**A look at crystals that contain oxygen through their band gap, mean nearest-neighbour distance and formation energy**

For 6 crystals that contain oxygen, we calculated the band gap, mean nearest-neighbour distance and formation energy with r2SCAN-L, using VASP. The results are collected in the table that follows. The mean atomic mass was not computed in the calculations but derived from the formula.

```
crystal          mean atomic mass (u)  band gap (eV)  mean nearest-neighbour distance (Å)  formation energy (eV/atom)
HfZn2SnO6 (R3)                  52.40           2.65                                2.039                      -2.213
SnO2 (P6_322)                   50.24           2.24                                1.937                      -1.338
ZnSnO3 (R-3)                    46.42           1.71                                2.039                      -1.675
ZnGeO3 (R-3)                    37.20           2.57                                1.907                      -1.681
ZnSiO3 (R-3)                    28.29           4.13                                1.817                      -2.245
Mg3CuO4 (Pm-3m)                 25.06           0.00                                2.099                      -2.351
```

- The formation energy ranges from -2.351 eV/atom for Mg3CuO4 up to -1.338 eV/atom for SnO2.
- There is a general tendency in the table for a higher formation energy to go along with a higher mean atomic mass.
- One exception is ZnSnO3. Its formation energy of -1.675 eV/atom is higher than the -2.213 eV/atom of HfZn2SnO6, but its mean atomic mass, at 46.42 u, is lower than that of HfZn2SnO6, at 52.40 u.
- Along ZnSiO3 -2.245 eV/atom, ZnGeO3 -1.681 eV/atom, ZnSnO3 -1.675 eV/atom, which differ only in one element taken from successive rows of the same group, the formation energy increases throughout.
- On average, the formation energy is -1.742 eV/atom for the 3 crystals that contain tin and -2.092 eV/atom for the remaining ones.